### Crystals that contain selenium and their calculated mean nearest-neighbour distance and formation energy

Calculations with PET-OMat-S in UPET give the mean nearest-neighbour distance and formation energy for the 20 crystals that contain selenium in the table below.

```
crystal       structure  mean nearest-neighbour distance (Å)  formation energy (eV/atom)
In2CuAgSe2S2         C2                                2.439                       −0.44
FeNiTeSe           P3m1                                2.578                       −0.05
Hg2Pb2SeS3         P3m1                                2.713                       −0.26
PtGe2Te2Se         Imm2                                2.597                       −0.06
Na3PSe4           I-43m                                2.535                       −0.76
Sn2Pb3Te4Se         R3m                                3.190                       −0.39
Se3S5            I4/mmm                                2.668                        0.44
HgSnSe             Cmme                                2.855                       −0.27
GaCu2BiSe4          I-4                                2.500                       −0.30
ScInGeSe4         I-4m2                                2.735                       −0.73
Mg4Te2SeS            Pm                                2.594                       −1.09
MgZn3Se4          Pm-3m                                2.705                       −0.60
Na2LiCuSe2        P-6m2                                2.661                       −0.86
NaCu4Se3S          P3m1                                2.429                       −0.29
MgCd4Se5          I-4m2                                2.661                       −0.75
CdGe4Te3Se2        I4mm                                2.731                       −0.17
ZrTiSe4           P-4m2                                2.612                       −0.90
InAgAuBSe4          I-4                                2.309                       −0.18
CoSe          NiAs type                                2.461                       −0.14
Ag4TeSe2S3         C2/m                                2.664                        0.00
```

The formation energy ranges from −1.09 eV/atom for Mg4Te2SeS up to 0.44 eV/atom for Se3S5. If we sort the crystals by mean nearest-neighbour distance, their formation energy follows no clear pattern. Splitting the table in two, we find a mean formation energy of −0.81 eV/atom for the 3 crystals that contain magnesium and of −0.32 eV/atom for the rest. PtGe2Te2Se and ZrTiSe4 have nearly the same mean nearest-neighbour distance, 2.597 Å and 2.612 Å, but clearly different formation energies: −0.06 eV/atom and −0.90 eV/atom.